Distance to the site's neighbours and change in volume per atom across point defects in crystals that contain aluminium

The table below lists 6 point defects in crystals that contain aluminium with their distance to the site's neighbours and change in volume per atom, all calculated with MACE-MPA-0 in MACE.

| crystal | crystal structure | defect | mean distance to neighbours (Å) | change in volume (%) |
|---|---|---|---|---|
| AlAgTe2 | I-42d | 10% Sn | 2.962 | 1.666 |
| TiAl | P4/mmm | Pb-doped, cell of 32 atoms | 2.923 | 1.631 |
| Al2Os | I4/mmm | Hg-doped, −1.6% biaxial strain in the (001) plane, cell of 48 atoms | 2.841 | 0.715 |
| Al2SbAs | P-4m2 | 25% Sn | 2.661 | 0.501 |
| AlBiO3 | R3c | Sb-doped, cell of 40 atoms | 2.385 | 0.339 |
| Al2Ga4P5N | C2 | 8.33% Ge | 2.282 | -0.154 |

In this table, each crystal takes the same place whether we rank by distance to the site's neighbours or by change in volume per atom. The change in volume per atom ranges from -0.154 % for Al2Ga4P5N with 8.33% Ge up to 1.666 % for AlAgTe2 with 10% Sn.